# Calculated formation energies for crystals of two elements

I ran RPA@r2SCAN calculations in VASP for 16 crystals of two elements, and the table collects their formation energies. The crystal structures were relaxed with r2SCAN before these calculations. The mean atomic mass is not a calculated result. It follows from the formula.

```
crystal             formation energy (eV/atom)  mean atomic mass (u)
AlSb (P4_2/mnm)                         −0.242                    74
BAs (NiAs type)                          0.968                    43
HgSe (wurtzite)                         −0.201                   140
SiS2 (I-42d)                            −0.861                    31
AlCu (CsCl type)                        −0.123                    45
InAs (zinc blende)                      −0.308                    95
ScN (zinc blende)                       −1.694                    29
Cr2N (P-31m)                            −0.393                    39
CoN (zinc blende)                        0.344                    36
BeTe (rock salt)                         0.042                    68
BaP (P-6m2)                             −1.124                    84
VRu (CsCl type)                         −0.292                    76
TiPt (R-3m)                             −0.563                   121
MgTe (zinc blende)                      −1.104                    76
BP (R-3m)                               −0.405                    21
MgO (CsCl type)                         −2.261                    20
```

Formation energy ranges from −2.261 eV/atom for MgO up to 0.968 eV/atom for BAs. Formation energy does not follow mean atomic mass in any obvious way in these data.